# Table of densities of states near the Fermi level: crystals that contain bromine

Below are densities of states near the Fermi level for 6 crystals that contain bromine. The values come from LAK calculations run in VASP. All crystals were relaxed with PBE first. Unlike the other columns, the mean atomic mass needs no calculation. The formula fixes it.

<table>
<tr><th>crystal</th><th>mean atomic mass (u)</th><th>DOS within 0.2 eV of the Fermi level (states/eV per atom)</th></tr>
<tr><td>KLiBr3 (R-3c)</td><td>57.15</td><td>1.10</td></tr>
<tr><td>KNaBr3 (R-3c)</td><td>60.36</td><td>1.23</td></tr>
<tr><td>KGaBr3 (R3c)</td><td>69.71</td><td>0.18</td></tr>
<tr><td>KAgBr3 (R3c)</td><td>77.34</td><td>0.32</td></tr>
<tr><td>WMoBr2N2 (P-6m2)</td><td>77.94</td><td>0.77</td></tr>
<tr><td>ZnHgBiBr (P3m1)</td><td>138.71</td><td>0.17</td></tr>
</table>

Sorting by mean atomic mass brings out an inverse trend. A higher mean atomic mass generally means a lower density of states near the Fermi level. Against the trend, WMoBr2N2 has a higher mean atomic mass than KGaBr3, 77.94 u against 69.71 u, and a density of states near the Fermi level that is higher, 0.77 states/eV per atom against 0.18 states/eV per atom. The density of states near the Fermi level ranges from 0.17 states/eV per atom for ZnHgBiBr to 1.23 states/eV per atom for KNaBr3.